**Computed Poisson's ratio, shear modulus and longitudinal speed of sound for a set of crystals of three elements**

Listed: Poisson's ratio, shear modulus and longitudinal speed of sound of 12 crystals of three elements. All values were calculated with PBEsol in the unnamed code.

```
crystal          structure  Poisson's ratio  shear modulus (GPa)  longitudinal speed of sound (km/s)
Ti3MoGe2             P-3m1            0.378                   44                                 5.6
Ti3WSi4               Pmm2            0.328                   64                                 6.3
BaTiSe3   cubic perovskite            0.311                   29                                 4.3
Li2PbF6               P321            0.311                   16                                 3.4
Si3Sn3N8                Cc            0.311                   66                                 7.0
WMoN2                P-6m2            0.304                  174                                 7.0
Ti3Al2Mo             P-3m1            0.294                   70                                 6.8
BaTiS3    cubic perovskite            0.284                   41                                 5.6
TiVN                P4/nmm            0.264                  137                                 8.6
KTaO3     cubic perovskite            0.238                  129                                 7.3
BaSnO3    cubic perovskite            0.237                   97                                 6.2
BaTiO3    cubic perovskite            0.234                  117                                 7.4
```

Crystals with a higher longitudinal speed of sound mostly have a higher shear modulus as well. An exception is BaTiO3: its longitudinal speed of sound is higher than that of WMoN2 (7.4 km/s against 7.0 km/s), yet its shear modulus is lower (117 GPa against 174 GPa). With only one element changing down its group, the shear modulus decreases throughout: BaTiO3 117 GPa, BaTiS3 41 GPa, BaTiSe3 29 GPa.